**Calculated Poisson's ratio and elastic constant C12 of crystals of space group P-62m**

Here we collect 12 crystals of space group P-62m together with their Poisson's ratio and elastic constant C12. Every value was calculated with PBEsol, using the unnamed plane-wave code.

```
crystal	Poisson's ratio	C12 (GPa)
Pt5Mo	0.38	219.40
YMgAg	0.36	52.77
ThCs2F6	0.33	35.95
ThNa2F6	0.32	42.24
ThRb2F6	0.31	34.68
Ta2WN3	0.31	279.19
ThK2F6	0.31	35.09
Fe6Si2B	0.30	185.06
ScTi5	0.30	70.31
TaPdSi	0.30	153.83
Zr3Al3Cu2Rh	0.29	87.11
Ca3Ag3SbAs2	0.25	35.56
```

Of all the crystals in the table, Pt5Mo has the highest Poisson's ratio, 0.38, and Ca3Ag3SbAs2 the lowest, 0.25. The Poisson's ratio and the elastic constant C12 do not appear to be related in any clear way here.